# The density, mean nearest-neighbour distance, lattice parameter c and band gap of crystals of space group P2_1

The table below lists the density, mean nearest-neighbour distance, lattice parameter c and band gap of 6 crystals of space group P2_1, all calculated with rSCAN in VASP.

| crystal | density (g/cm³) | mean nearest-neighbour distance (Å) | c (Å) | band gap (eV) |
|---|---|---|---|---|
| SiCO4 | 2.7 | 1.41 | 4.472 | 7.3 |
| SiGeO4 | 3.0 | 1.63 | 5.101 | 5.2 |
| SnSiO4 | 3.3 | 1.67 | 5.283 | 3.8 |
| FeCoSiGe | 7.8 | 2.31 | 4.531 | 0.0 |
| RuMoGe2 | 9.6 | 2.47 | 4.935 | 0.0 |
| IrMoGe2 | 11.8 | 2.47 | 5.092 | 0.0 |

The density and the mean nearest-neighbour distance mostly go up together in this table: a higher density usually comes with a larger mean nearest-neighbour distance.